This table holds calculated electron affinity, ionisation energy and band gap for 6 films with (010) faces that contain oxygen. The method is BLYP, and the program is SIESTA. All crystal structures had first been relaxed with r2SCAN.

| crystal | crystal structure | film | electron affinity (eV) | ionisation energy (eV) | band gap (eV) |
|---|---|---|---|---|---|
| Au2O3(010) | Fdd2 | 12.8 Å | 6.084 | 6.355 | 0.271 |
| In2O3(010) | Pbcn | 5.5 Å | 5.290 | 5.954 | 0.664 |
| Ta2O5(010) | Cmmm | 13.0 Å | 4.227 | 5.127 | 0.900 |
| NaNO2(010) | Imm2 | 13.5 Å | 3.974 | 5.895 | 1.921 |
| TaInO4(010) | P2/c | 11.6 Å | 3.577 | 6.702 | 3.126 |
| TiO2(010) | Pbca | 4.6 Å | 4.446 | 7.804 | 3.358 |

As electron affinity rises, band gap mostly falls. Compare TiO2(010) with NaNO2(010). With 4.446 eV, TiO2(010) has the larger electron affinity (against 3.974 eV), yet its band gap of 3.358 eV is larger than the 1.921 eV of NaNO2(010). Band gap ranges from 0.271 eV for Au2O3(010) to 3.358 eV for TiO2(010).